**Minimum direct gap and effective electron mass of crystals that contain antimony from calculation**

Using SIESTA with PBE, the minimum direct gap and effective electron mass were calculated for 19 crystals that contain antimony, and the table below presents them side by side. Before these calculations, the crystal structures had been relaxed with a different method, namely PBEsol.

```
crystal    structure  minimum direct gap (eV)  electron mass (mₑ)
Ca3SbPO8         R3m                     3.16                0.45
ScSb5O12        R-3m                     3.01                1.23
LaAl2SbO6        R32                     1.86                0.29
LiHf2SbO6      I-42m                     1.79                0.48
AlCdSbS4         I-4                     1.50                0.48
ScCdSbS4         I-4                     1.37                0.60
GaCdSbS4         I-4                     1.36                0.50
Ca4SbPO         I4mm                     1.29                0.23
LaSc2SbO6        R32                     1.10                0.46
FeSbO3           R3c                     1.06                5.39
Al4SbAs3         R3m                     0.91                0.33
Ga6SbAsP4         Cm                     0.88                0.10
Al6Sb5As          Pm                     0.80                0.15
Al2SbAs           Cm                     0.70                0.12
AlGaSbP          R3m                     0.53                0.30
GaAlSb2          R3m                     0.43                0.04
MgGeSb2       Pna2_1                     0.39                0.05
BaCdSbF       P4/nmm                     0.38                0.18
AlGa4Sb5         R3m                     0.30                0.02
```

The table suggests that the minimum direct gap follows the effective electron mass in the same direction, so that a larger effective electron mass generally goes along with a larger minimum direct gap. Compare FeSbO3 with Ca3SbPO8: FeSbO3 has the larger effective electron mass, 5.39 mₑ against 0.45 mₑ, while its minimum direct gap of 1.06 eV is smaller than the 3.16 eV of Ca3SbPO8. The effective electron mass ranges from 0.02 mₑ for AlGa4Sb5 up to 5.39 mₑ for FeSbO3, so these two crystals mark the smallest and the largest effective electron mass in the table.